For 6 hydrogen interstitials, we report the defect formation energy and density of states near the Fermi level as obtained from calculations with PBE, run in CP2K.

```json
[
  {"crystal": "KTiO3", "crystal structure": "P4mm", "defect": "H interstitial, cell of 31 atoms", "defect formation energy (eV)": -2.021, "DOS within 0.4 eV of the Fermi level (states/eV per atom)": 0.4},
  {"crystal": "MoC", "crystal structure": "WC type", "defect": "H interstitial, cell of 37 atoms", "defect formation energy (eV)": 0.630, "DOS within 0.4 eV of the Fermi level (states/eV per atom)": 0.2},
  {"crystal": "CdSe", "crystal structure": "rock salt", "defect": "H interstitial, cell of 33 atoms", "defect formation energy (eV)": 0.706, "DOS within 0.4 eV of the Fermi level (states/eV per atom)": 0.1},
  {"crystal": "In3Cu5O4", "crystal structure": "P2", "defect": "H interstitial, cell of 25 atoms", "defect formation energy (eV)": -0.159, "DOS within 0.4 eV of the Fermi level (states/eV per atom)": 0.1},
  {"crystal": "In2PN", "crystal structure": "R3m", "defect": "H interstitial, cell of 29 atoms", "defect formation energy (eV)": -0.442, "DOS within 0.4 eV of the Fermi level (states/eV per atom)": 0.1},
  {"crystal": "Al2Ir", "crystal structure": "P4/mmm", "defect": "H interstitial, cell of 25 atoms", "defect formation energy (eV)": -0.644, "DOS within 0.4 eV of the Fermi level (states/eV per atom)": 0.3}
]
```

A higher defect formation energy mostly goes together with a lower density of states near the Fermi level in this set, with some exceptions. An example that runs the other way is the H interstitial in MoC, whose defect formation energy of 0.630 eV is higher than the −0.442 eV of the H interstitial in In2PN, while its density of states near the Fermi level, 0.2 states/eV per atom, is higher than the 0.1 states/eV per atom found for the H interstitial in In2PN. The defect formation energy ranges from −2.021 eV for the H interstitial in KTiO3 up to 0.706 eV for the H interstitial in CdSe. Only neutral defects are included, and their energies are stated for atoms exchanged with the pure elements.